**Density of states near the Fermi level and substitution energy of zinc-doped crystals that contain iridium**

In this example, 6 zinc-doped crystals that contain iridium are compared. Their density of states near the Fermi level and substitution energy were calculated with PBE, using VASP.

| crystal | crystal structure | defect | DOS within 0.4 eV of the Fermi level (states/eV per atom) | substitution energy (eV) |
|---|---|---|---|---|
| Al4RhIr | I4/mmm | Zn-doped, cell of 24 atoms | 0.319 | 2.7 |
| Al2Ir | P4/mmm | Zn-doped, cell of 24 atoms | 0.309 | 0.3 |
| Pt3IrSi4 | Pm | Zn-doped, cell of 32 atoms | 0.225 | 0.3 |
| Ir | fcc | Zn-doped, cell of 27 atoms | 1.004 | 0.2 |
| Al3Cu2PtIr2 | Cmm2 | Zn-doped, cell of 32 atoms | 0.375 | 0.2 |
| PtIr3 | Cmmm | Zn-doped, cell of 32 atoms | 1.170 | -0.6 |

It can be seen that density of states near the Fermi level and substitution energy mostly run in opposite directions: the crystals with a higher density of states near the Fermi level usually have a lower substitution energy. Not all crystals follow the trend, as Zn-doped Al4RhIr and Zn-doped Pt3IrSi4 show. The density of states near the Fermi level is higher for Zn-doped Al4RhIr (0.319 states/eV per atom versus 0.225 states/eV per atom), but the substitution energy of Zn-doped Al4RhIr, 2.7 eV, is higher than that of Zn-doped Pt3IrSi4, 0.3 eV. A mean substitution energy of 0.0 eV is found for the 3 crystals that contain platinum, and one of 1.1 eV for all the others. The lowest substitution energy in this set, -0.6 eV, belongs to Zn-doped PtIr3, and the highest substitution energy, 2.7 eV, belongs to Zn-doped Al4RhIr. Here the defects carry no charge. Atoms are taken from or given to the pure elements when the energies are calculated.